The minimum optical phonon frequency and volume per atom given here for 18 crystals that contain platinum were obtained by calculation, using SevenNet-0 as implemented in SevenNet.

| crystal | structure | min. optical phonon at Γ (cm⁻¹) | volume per atom (Å³) |
|---|---|---|---|
| CuPtO2 | R-3m | 100.5 | 11.0 |
| Mn6PtRuN2 | P4/mmm | −114.7 | 11.5 |
| Mn2Co3Pt | Cmmm | −50.1 | 12.1 |
| Co3Cu2Pt | Cmmm | −95.1 | 12.4 |
| Co2Ni3Pt3 | P4mm | 59.5 | 12.8 |
| CoPtRu2Si4 | Pm | 85.8 | 13.5 |
| Fe2NiPt3 | P2/m | 48.0 | 13.7 |
| NiPdPt2Si4 | Pm | 60.1 | 14.5 |
| NiPt3Si4 | Cmc2_1 | 39.3 | 14.7 |
| BeAgPt2 | Heusler | 76.7 | 14.8 |
| Pt6SiGe2 | P-62m | −57.9 | 15.6 |
| Pt8Si7Ge | Cm | −27.7 | 15.7 |
| CdPtF6 | R-3m | −28.3 | 17.1 |
| Pt4Si3Ge3 | Pm | 31.1 | 17.3 |
| YAlPt2P | P4/nmm | −30.2 | 18.6 |
| SrNiPt | Imma | 60.6 | 18.8 |
| ScPtSb | half-Heusler | 138.0 | 21.7 |
| PtSb2 | Pa-3 | 41.6 | 23.6 |

The minimum optical phonon frequency ranges from −114.7 cm⁻¹ for Mn6PtRuN2 to 138.0 cm⁻¹ for ScPtSb. Comparing the minimum optical phonon frequency with the volume per atom across the table, no clear pattern appears.

A few of the phonon frequencies below carry a negative sign. This means they are imaginary, so the structure in question is not stable as it stands.